The following table gives calculated values of Poisson's ratio and elastic constant C33 for 14 crystals of four elements. All values were obtained with SevenNet-l3i5 in SevenNet 0.13.0.

```
crystal	structure	Poisson's ratio	C33 (GPa)
MgZnCd2Te4	P3m1	0.3423	62.9
BaNaVF6	P312	0.3316	55.6
Nb3AlPtMo3	R3	0.3464	284.2
TiCoAuMo	P4mm	0.3987	166.9
TiPbSeO2	P4/mmm	0.2855	107.1
Al2Ga5BiO12	R3	0.3152	242.0
Nb3AlPtW3	R3	0.3502	274.1
Mn2AgPdAs2	P-4m2	0.4373	113.4
Sc2GaInSe6	R3	0.3404	35.9
ZrHfTiN3	I4mm	0.2889	429.6
AlAg2BSe4	I-4	0.3724	65.0
Gd2TiAlO6	P4/mmm	0.3127	357.7
ZnAlFe2Co4	P4/nmm	0.3684	191.7
LiSiBS4	I-4	0.2562	66.6
```

In these data, knowledge of the elastic constant C33 gives little indication of the Poisson's ratio.